We calculate the minimum optical phonon frequency, bulk modulus and elastic constant C44 of 11 crystals that contain tellurium with PET-MAD-S 1.6, using UPET, and collect the results in the table below.

| crystal | min. optical phonon at Γ (cm⁻¹) | bulk modulus (GPa) | C44 (GPa) |
|---|---|---|---|
| SnPb5TeSe5 (P3m1) | 17 | 45.8 | 36 |
| Zn5Te4Se (I-4) | 68 | 48.9 | 34 |
| ZnHg2Te3 (I-4m2) | 22 | 42.0 | 23 |
| MgSnTeSe (P3m1) | 51 | 30.2 | 11 |
| GeSn2Te2Se (P3m1) | 44 | 27.6 | 26 |
| Mg4Te3S (P-4m2) | 45 | 39.3 | 20 |
| Mg2Zn3CdTe6 (P3m1) | 20 | 40.3 | 14 |
| In2TeSe (R-3m) | 41 | 45.6 | 20 |
| TeSO6 (R-3) | 259 | 159.8 | 224 |
| Zn3Cd4Te6Se (R3m) | 18 | 42.3 | 15 |
| Ni3Sn2Te2 (R-3m) | -67 | 68.7 | 42 |

Crystals with a higher bulk modulus mostly have a higher elastic constant C44 as well. One departure is seen for Zn3Cd4Te6Se, whose bulk modulus of 42.3 GPa is higher than the 27.6 GPa of GeSn2Te2Se, while its elastic constant C44 of 15 GPa is lower than the 26 GPa of GeSn2Te2Se.

The table reports imaginary phonon frequencies with a minus sign, so a negative entry tells us that this form of the structure is not stable.